### Effective hole mass and minimum direct gap of crystals that contain strontium: calculated values

Below, 12 crystals that contain strontium are listed together with their effective hole mass and minimum direct gap, which were obtained from LDA calculations in FLEUR. All calculations were performed on structures previously relaxed with PBEsol. The mean atomic mass is included for reference and follows from the formula rather than from the calculations.

| crystal | mean atomic mass (u) | hole mass (mₑ) | minimum direct gap (eV) |
|---|---|---|---|
| SrClF (P4/nmm) | 47.36 | 1.409 | 5.6 |
| SrCl2 (fluorite) | 52.84 | 0.997 | 5.1 |
| Sr2ZrSnO6 (P4/m) | 48.12 | 1.113 | 3.8 |
| SrO (rock salt) | 51.81 | 0.807 | 3.2 |
| SrSb2O6 (P-31m) | 47.46 | 3.569 | 3.2 |
| BaSrTiSnO6 (Pmmm) | 48.75 | 1.212 | 2.9 |
| SrS (rock salt) | 59.84 | 0.491 | 2.7 |
| SrSe (rock salt) | 83.30 | 0.395 | 2.6 |
| SrCaSn2O6 (Fm-3m) | 46.11 | 0.980 | 1.5 |
| Sr2PBr (R-3m) | 71.53 | 0.644 | 1.4 |
| Sr2AsBr (R-3m) | 82.52 | 0.508 | 1.2 |
| SrCaAsI (Pmm2) | 82.38 | 0.831 | 0.9 |

The effective hole mass ranges from 0.395 mₑ for SrSe to 3.569 mₑ for SrSb2O6. A tendency is seen for the effective hole mass to fall as the mean atomic mass rises: a higher mean atomic mass mostly goes with a smaller effective hole mass. One exception is given by BaSrTiSnO6, whose mean atomic mass (48.75 u) is higher than that of SrCaSn2O6 (46.11 u) while its effective hole mass (1.212 mₑ) is larger than that of SrCaSn2O6 (0.980 mₑ). SrCaAsI and SrS also depart from the tendency. Although a higher mean atomic mass is obtained for SrCaAsI (82.38 u, compared with 59.84 u for SrS), its effective hole mass of 0.831 mₑ is larger than the 0.491 mₑ found for SrS.